**Calculated effective electron mass and band gap of crystals that contain zirconium**

Listed below are the effective electron mass and band gap of 8 crystals that contain zirconium. All values are calculated, with vdW-DF-cx as the method and SIESTA 5.4.2 as the program. Structural relaxation had been carried out in advance with PBE, and the resulting geometries were used as given.

| crystal | electron mass (mₑ) | band gap (eV) |
|---|---|---|
| Zr3HfSe8 (P-4m2) | 0.5 | 0.4 |
| Zr3HfS8 (P-4m2) | 0.2 | 0.8 |
| Zr5SnN8 (F-43m) | 0.5 | 0.8 |
| Zr3Sn3N8 (R-3m) | 0.5 | 1.7 |
| Ba2ZrTiO6 (Pmm2) | 0.7 | 2.3 |
| ZrHfPb2O6 (Pmm2) | 0.3 | 2.6 |
| ZrHfPb2O6 (R3m) | 0.4 | 3.0 |
| Zr3HfO8 (P-4m2) | 0.9 | 4.0 |

The values of effective electron mass are bounded by those of Zr3HfO8 and Zr3HfS8, at 0.9 mₑ and 0.2 mₑ respectively. The data do not show any evident connection between the band gap and the effective electron mass. For the series Zr3HfO8 0.9 mₑ, Zr3HfS8 0.2 mₑ, Zr3HfSe8 0.5 mₑ, which changes one element down a group, the effective electron mass shows no steady trend.